## Table of work function and maximum atomic spin moment for films that contain cobalt

This page collects 6 films that contain cobalt together with their work function and maximum atomic spin moment, which we calculated with optB88-vdW using VASP 6.6.1. The geometries were taken from an earlier relaxation with PBEsol.

```
crystal         crystal structure                     film  work function (eV)  max. spin moment of an atom (μB)
Co5Mo4Si6(110)                  –   9 Å, Mo at the surface                5.29                              0.16
TiCo(110)               CsCl type                   12.5 Å                4.50                              0.64
Co2Cu5(0001)                    –  14 Å, Co at the surface                5.48                              1.68
Fe3Co5Ru2(010)                  –  10 Å, Ru at the surface                5.32                              2.52
FeCo(010)                       –  10 Å, Fe at the surface                5.18                              2.74
MnBe2Co(110)              Heusler                    3.7 Å                4.78                              3.17
```

Of all the crystals in the table, Co2Cu5(0001) has the largest work function at 5.48 eV, while TiCo(110) has the smallest at 4.50 eV. Knowing the work function of a crystal here does not tell you much about its maximum atomic spin moment, since the two are not related in any obvious way. A similar work function does not guarantee a similar maximum atomic spin moment, as Co5Mo4Si6(110) and Fe3Co5Ru2(010) show. Their work function values are 5.29 eV and 5.32 eV, but their maximum atomic spin moment values are 0.16 μB and 2.52 μB.